# Results for crystals that contain niobium: volume per atom, density and density of states near the Fermi level

For 12 crystals that contain niobium, the table reports the volume per atom, density and density of states near the Fermi level as calculated with PBEsol in GPAW. The formula gives the mean atomic mass directly. It is not an outcome of the calculations.

```
crystal     structure  volume per atom (Å³)  mean atomic mass (u)  density (g/cm³)  DOS within 0.2 eV of the Fermi level (states/eV per atom)
NbCr2AlS6          R3                 17.02                    42            4.061                                                       0.32
NbAl2          P6/mmm                 16.03                    49            5.071                                                       0.58
NbV2NiSi4        Pmm2                 13.21                    46            5.747                                                       0.48
ScNbGa4          F222                 16.99                    69            6.787                                                       0.72
TiTaNbSi3        I4mm                 16.45                    68            6.832                                                       0.63
Nb4BCS2         P-3m1                 13.54                    57            7.028                                                       0.41
HfNb3Si4         Pmmm                 15.83                    71            7.466                                                       0.46
Nb2SnS           Imm2                 17.92                    84            7.797                                                       0.42
NbCu        CsCl type                 14.74                    78            8.812                                                       0.66
TaNb3As2N2         Cm                 13.85                    80            9.554                                                       0.20
TiTaNb2Co4       Amm2                 13.41                    81           10.067                                                       0.93
Ta2Nb3N5        P-6m2                 10.62                    71           11.110                                                       0.08
```

As a rule, the density is higher where the mean atomic mass is higher, with some exceptions. Nb2SnS runs against this trend. Its mean atomic mass is higher than that of Ta2Nb3N5 (84 u against 71 u), yet its density is lower (7.797 g/cm³ against 11.110 g/cm³). More room per atom makes Nb2SnS less dense than Ta2Nb3N5: the volume per atom is 17.92 Å³ for Nb2SnS and 10.62 Å³ for Ta2Nb3N5, which more than offsets the heavier atoms of Nb2SnS. At 11.110 g/cm³, the density of Ta2Nb3N5 is the highest in the table. The lowest density belongs to NbCr2AlS6, with 4.061 g/cm³.